# Degree of spin polarisation near the Fermi level, net spin moment per atom and density of states near the Fermi level computed for crystals of space group P4mm

The table lists the degree of spin polarisation near the Fermi level, net spin moment per atom and density of states near the Fermi level of 14 crystals of space group P4mm, as calculated with r2SCAN in VASP. Structures relaxed beforehand with PBE were used.

```
crystal      degree of spin polarisation (%)  net moment per atom (μB)  DOS within 0.2 eV of the Fermi level (states/eV per atom)
TiCoNiCu                                2.45                       0.1                                                      0.352
Co2SeI2O                                3.58                       0.5                                                      0.892
Al3CoPtRu                               4.22                       0.1                                                      0.291
Cd3CoCu3Ag                              7.78                       0.2                                                      0.302
Cd3CoAgPt3                             10.70                       0.3                                                      0.385
Ti4CoNiCu2                             13.48                       0.2                                                      0.726
Cd3CoAgRu3                             19.18                       0.6                                                      0.660
MnAlInCu                               36.96                       0.8                                                      0.378
AlCoNiPt                               45.04                       0.4                                                      0.914
Co2Cu4PdPt                             45.15                       0.5                                                      0.587
MnFe4Ni3Pt2                            56.90                       1.9                                                      0.690
FeNi                                   58.75                       1.7                                                      0.708
Mn3GaFe3Ge                             63.07                       2.0                                                      0.652
FeCo2Pd                                65.72                       1.7                                                      0.783
```

Crystals that contain iron, 4 in number, have a mean net spin moment per atom of 1.8 μB. For the others the mean is 0.4 μB. Crystals with a higher degree of spin polarisation near the Fermi level tend to have a larger net spin moment per atom as well. Ti4CoNiCu2 does not follow this tendency. Compared with Co2SeI2O, it has the higher degree of spin polarisation near the Fermi level (13.48 % against 3.58 %), but the smaller net spin moment per atom (0.2 μB against 0.5 μB).